Band gap, ionisation energy, mean nearest-neighbour distance and surface energy of films that contain oxygen: calculated values

Calculations were carried out with GPAW 26.7.0 at the PBEsol level for 11 films that contain oxygen. The band gap, ionisation energy, mean nearest-neighbour distance and surface energy obtained are listed below.

| crystal | crystal structure | film | band gap (eV) | ionisation energy (eV) | mean nearest-neighbour distance (Å) | surface energy (J/m²) |
|---|---|---|---|---|---|---|
| SiO2(100) | I4_1/amd | 3.5 Å | 5.0 | 8.08 | 1.695 | 0.980 |
| TiZnO3(0001) | R-3 | 9.2 Å | 3.1 | 6.50 | 1.890 | 0.641 |
| SiGeO4(001) | C2 | 12.7 Å | 2.9 | 8.20 | 1.658 | 1.360 |
| HfTiO4(001) | P2_1 | 15.1 Å | 2.6 | 4.45 | 1.976 | 2.597 |
| MgV2O6(110) | C2/m | 6.5 Å | 2.5 | 7.51 | 1.711 | 0.476 |
| ZrHfO4(001) | P2_1 | 5.2 Å | 2.3 | 3.87 | 1.976 | 2.597 |
| NbVO5(010) | Cm | 3.7 Å | 2.2 | 6.86 | 1.734 | 0.525 |
| CuScO2(11-20) | P6_3/mmc | 8.0 Å | 2.1 | 4.24 | 1.882 | 1.138 |
| SnO2(100) | rutile | 7.2 Å | 1.7 | 8.00 | 2.024 | 1.296 |
| Bi2SeO2(100) | I4/mmm | 7.7 Å | 1.4 | 4.90 | 2.305 | 0.566 |
| CdO(11-20) | wurtzite | 5.5 Å | 0.9 | 5.85 | 2.115 | 0.867 |

The extremes of the band gap are given by SiO2(100) with 5.0 eV at the upper end and by CdO(11-20) with 0.9 eV at the lower end. A larger mean nearest-neighbour distance is, in most cases, accompanied by a smaller band gap.

Not every pair fits. For TiZnO3(0001) the mean nearest-neighbour distance is 1.890 Å and the band gap is 3.1 eV. For MgV2O6(110) they are 1.711 Å and 2.5 eV. The band gap of TiZnO3(0001) is larger, although its mean nearest-neighbour distance is larger. Although SiO2(100) and MgV2O6(110) have almost equal mean nearest-neighbour distances (1.695 Å and 1.711 Å), a clear difference in the band gap is found, with 5.0 eV against 2.5 eV.